**Table: densities of states near the Fermi level for crystals of three elements**

We calculate the densities of states near the Fermi level of 20 crystals of three elements with PBEsol+D3(BJ), using GPAW, and collect the results below. The crystal structures were relaxed beforehand, with r2SCAN. A note on the mass column. No calculation is needed for it. It comes from the chemical formula alone.

| crystal | DOS within 0.2 eV of the Fermi level (states/eV per atom) | mean atomic mass (u) |
|---|---|---|
| SrCd2Sb2 (P-3m1) | 0.024 | 111.2 |
| SrZn2Sb2 (P-3m1) | 0.038 | 92.4 |
| Si3Sn6Pb (Cm) | 0.045 | 100.4 |
| AlIn2Bi3 (P3m1) | 0.068 | 147.3 |
| SrCuSb (P6_3/mmc) | 0.082 | 91.0 |
| Li6SeC (P-6m2) | 0.093 | 16.6 |
| GaIn2Bi3 (I-4m2) | 0.123 | 154.4 |
| P2SeO2 (I4/mmm) | 0.133 | 34.6 |
| LiIn2F6 (P321) | 0.146 | 39.0 |
| HgNO3 (R3m) | 0.239 | 52.5 |
| SrCu2Sb2 (P4/nmm) | 0.325 | 91.6 |
| LiAu2F6 (P321) | 0.372 | 57.2 |
| Ga2BiAs (P-4m2) | 0.416 | 105.8 |
| BiSbSe3 (Immm) | 0.496 | 113.5 |
| SrCu2Sb2 (P-3m1) | 0.510 | 91.6 |
| CuSn2Pb2 (Ccc2) | 0.523 | 143.1 |
| LiCu2F6 (P321) | 0.547 | 27.6 |
| BiSbTe3 (Immm) | 0.660 | 142.7 |
| Na2LiF6 (P321) | 1.771 | 18.5 |
| K2LiF6 (P-62m) | 1.806 | 22.1 |

Which crystal has the highest density of states near the Fermi level? It is K2LiF6, at 1.806 states/eV per atom. The lowest belongs to SrCd2Sb2, at 0.024 states/eV per atom. In this table, knowing the density of states near the Fermi level of a crystal tells you little about its mean atomic mass. The two are not clearly linked. Now group the crystals. Take the 5 that contain fluorine. Their density of states near the Fermi level averages 0.928 states/eV per atom. For the rest, the average is 0.252 states/eV per atom.